## Crystals that contain scandium, computed maximum zone-centre phonon frequency without LO shift, electronic permittivity and extinction coefficient at 193 nm

The following table contains the maximum zone-centre phonon frequency without LO shift, electronic permittivity and extinction coefficient at 193 nm of 8 crystals that contain scandium. All values are calculated, using PBEsol in VASP.

| crystal | structure | max. phonon at Γ, no LO shift (cm⁻¹) | electronic relative permittivity | extinction coefficient at 193 nm |
|---|---|---|---|---|
| Sc2TaNbO8 | P2 | 814.34 | 5.31 | 1.62 |
| ScN | zinc blende | 502.38 | 6.75 | 2.49 |
| ScTaSn2O6 | Fm-3m | 862.73 | 7.85 | 2.35 |
| La2ScAlO6 | R-3 | 721.67 | 4.97 | 1.02 |
| ScAgO2 | R-3m | 635.26 | 6.08 | 1.17 |
| LaScAl2O6 | P-3m1 | 840.85 | 4.22 | 1.00 |
| Sc3GaN4 | P-43m | 622.96 | 6.70 | 1.98 |
| Sc2Ge2O7 | C2/m | 992.29 | 3.87 | 1.08 |

The highest extinction coefficient at 193 nm in the table belongs to ScN, at 2.49. The lowest belongs to LaScAl2O6, at 1.00. There is a general tendency for the electronic permittivity to be higher in crystals whose extinction coefficient at 193 nm is higher. Comparing Sc2TaNbO8 with ScAgO2 gives a counterexample. The extinction coefficient at 193 nm is higher for Sc2TaNbO8 (1.62 against 1.17), while the electronic permittivity is lower (5.31 against 6.08).